Results for crystals of space group P2_1/m that contain nitrogen: lattice parameter c and formation energy

Below are lattice parameter c and formation energy for 12 crystals of space group P2_1/m that contain nitrogen, as obtained from calculations with r2SCAN in VASP.

```
crystal      c (Å)  formation energy (eV/atom)
TaNb3N4     7.0858                     −1.1682
ZrHfTiN3    7.6701                     −1.9613
Hf3CN2      7.8813                     −1.7809
Ge2SiN4     7.9001                     −0.5703
ZrSi2N4     7.9432                     −1.3245
YSc2N3      8.0398                     −2.1041
Hf2N2O      8.6279                     −2.4797
Sc3AlN4    10.3156                     −1.9572
Sc3GaN4    10.3846                     −1.6785
Sc3InN4    10.6591                     −1.6278
Sc3BN4     11.0044                     −1.6042
Zr2TaNbN4  11.0546                     −1.5995
```

Of all entries, Zr2TaNbN4 shows the largest lattice parameter c (11.0546 Å) and TaNb3N4 the smallest (7.0858 Å). No clear relation between formation energy and lattice parameter c is seen in this table. ZrHfTiN3 and Sc3AlN4 have nearly the same formation energy (−1.9613 eV/atom and −1.9572 eV/atom) but clearly different lattice parameters c (7.6701 Å and 10.3156 Å). The series Sc3BN4 11.0044 Å, Sc3AlN4 10.3156 Å, Sc3GaN4 10.3846 Å, Sc3InN4 10.6591 Å shows no steady trend in lattice parameter c, although only one element changes down its group. The mean lattice parameter c is 10.0807 Å among the 5 crystals that contain scandium and 8.3090 Å among the rest.